# Calculated values: change in volume per atom and distance to the site's neighbours of magnesium-doped crystals

This table covers 12 magnesium-doped crystals. For each it gives change in volume per atom and distance to the site's neighbours, as calculated with PET-OMat-S using UPET 0.3.1.

| crystal | crystal structure | defect | change in volume (%) | mean distance to neighbours (Å) |
|---|---|---|---|---|
| PbSe | rock salt | Mg-doped, cell of 32 atoms | −1.864 | 2.914 |
| PbTe | rock salt | Mg-doped, cell of 32 atoms | −1.723 | 3.110 |
| CdPd5Se | P4/mmm | Mg-doped, cell of 28 atoms | −0.644 | 2.844 |
| GaInTe2 | I4/mcm | Mg-doped, cell of 32 atoms | −0.454 | 2.819 |
| Zn3CdO4 | Pm | Mg-doped, cell of 32 atoms | −0.064 | 2.010 |
| Mo | bcc | Mg-doped, cell of 32 atoms | 0.165 | 2.791 |
| Ga4PN3 | P3m1 | Mg-doped, cell of 32 atoms | 0.646 | 2.068 |
| WSi2 | I4/mmm | Mg-doped, cell of 48 atoms | 0.777 | 2.693 |
| LuAlGa2O6 | R3 | Mg-doped, cell of 40 atoms | 1.848 | 2.079 |
| HfTiSi3Ge | Cm | Mg-doped, cell of 24 atoms | 1.864 | 2.772 |
| SiO2 | rutile | Mg-doped, cell of 48 atoms | 2.137 | 1.968 |
| KNi2Se2 | I4/mmm | Mg-doped, cell of 25 atoms | 2.911 | 2.545 |

Mg-doped KNi2Se2 has the largest change in volume per atom in the table, 2.911 %. Mg-doped PbSe has the smallest change in volume per atom, −1.864 %. Crystals with a larger change in volume per atom mostly have a smaller distance to the site's neighbours. Compare Mg-doped HfTiSi3Ge and Mg-doped Zn3CdO4. The change in volume per atom is larger for Mg-doped HfTiSi3Ge (1.864 %) than for Mg-doped Zn3CdO4 (−0.064 %). The distance to the site's neighbours is larger for Mg-doped HfTiSi3Ge (2.772 Å) than for Mg-doped Zn3CdO4 (2.010 Å). For change in volume per atom, Mg-doped LuAlGa2O6 and Mg-doped HfTiSi3Ge are close, at 1.848 % and 1.864 %. For distance to the site's neighbours they are far apart, at 2.079 Å and 2.772 Å. The mean change in volume per atom is 1.593 % for the 3 crystals that contain silicon and 0.091 % for the rest.